### Crystals of space group P6_3/mmc that contain sulfur: density and bulk modulus

This table holds calculated values of the density and bulk modulus for 7 crystals of space group P6_3/mmc that contain sulfur. The calculations were done in GPAW at the PBEsol level.

```
crystal  density (g/cm³)  bulk modulus (GPa)
Li2S                1.63               40.53
KLiS                1.94               29.38
NaLiS               1.96               33.48
NaLiS2              2.04               32.90
RbLiS               2.81               27.81
CsLiS               3.53               26.31
Cs2S                4.53               18.66
```

Crystals with a higher density mostly have a lower bulk modulus, although this is a tendency rather than a strict rule. Not every pair follows this. Although NaLiS has a higher density than KLiS (1.96 g/cm³ against 1.94 g/cm³), its bulk modulus is higher (33.48 GPa against 29.38 GPa). The highest bulk modulus in the table belongs to Li2S (40.53 GPa). The lowest bulk modulus belongs to Cs2S (18.66 GPa).